### Electron affinity and ionisation energy of films with (10-10) faces from calculation

Using r2SCAN in VASP 6.6.1, we calculated the electron affinity and ionisation energy of 9 films with (10-10) faces, which the table below summarizes.

```
crystal           crystal structure             film  electron affinity (eV)  ionisation energy (eV)
AcN(10-10)                 wurtzite            7.3 Å                    1.58                    1.99
SiC(10-10)                   P6_3mc  8.0 Å, H-capped                    2.05                    5.21
BeS(10-10)                 wurtzite            8.9 Å                    2.60                    6.67
GaAs(10-10)                wurtzite            3.4 Å                    3.39                    5.53
MoBiF6(10-10)                   R-3            4.9 Å                    3.45                    5.40
RbFeCl3(10-10)             P6_3/mmc           12.2 Å                    3.80                    3.82
HgTe(10-10)                wurtzite            4.0 Å                    4.06                    5.22
AlInCu2O4(10-10)              P-3m1            5.3 Å                    4.08                    4.98
KBiS2(10-10)                   R-3m            7.2 Å                    4.19                    4.51
```

Ordering the crystals by ionisation energy does not produce a recognizable trend in the electron affinity. The ionisation energy of SiC(10-10) (5.21 eV) is close to that of HgTe(10-10) (5.22 eV), whereas their electron affinity differs clearly, 2.05 eV compared with 4.06 eV. Of the crystals in the table, KBiS2(10-10) has the largest electron affinity (4.19 eV) and AcN(10-10) the smallest electron affinity (1.58 eV).